### Computed values of densities of states near the Fermi level for crystals of four elements

Calculations with PBEsol in FLEUR MaX-R8.1 were carried out for 8 crystals of four elements. The table gives the resulting densities of states near the Fermi level. Prior to these calculations, all structures had been relaxed using r2SCAN. The mean atomic mass is not a product of the calculations. It is fixed by the chemical formula.

| crystal | structure | DOS within 0.2 eV of the Fermi level (states/eV per atom) | mean atomic mass (u) |
|---|---|---|---|
| ZrHf2RuN4 | Pmmm | 0.34 | 75.7 |
| NiCuAg4Sn2 | Pm | 0.36 | 98.9 |
| AlCuAgPt | Pmmm | 0.36 | 98.4 |
| TaNbWC3 | P3m1 | 0.41 | 82.3 |
| HfNiIrSi2 | Cccm | 0.41 | 97.1 |
| Ti3MoCN | Imm2 | 0.49 | 44.3 |
| LiNi3Cu3Sn | Amm2 | 0.50 | 61.5 |
| TiNbAl2Ru4 | R-3m | 0.56 | 74.9 |

A higher mean atomic mass generally goes together with a lower density of states near the Fermi level in this table. HfNiIrSi2 and ZrHf2RuN4 run against this tendency. HfNiIrSi2 has the higher mean atomic mass of the two (97.1 u against 75.7 u), yet its density of states near the Fermi level is higher (0.41 states/eV per atom against 0.34 states/eV per atom). For ZrHf2RuN4 and TiNbAl2Ru4 the mean atomic mass is 75.7 u and 74.9 u, nearly equal, whereas the density of states near the Fermi level is clearly different, 0.34 states/eV per atom and 0.56 states/eV per atom. TiNbAl2Ru4 shows the highest density of states near the Fermi level, 0.56 states/eV per atom, whereas ZrHf2RuN4 shows the lowest, 0.34 states/eV per atom.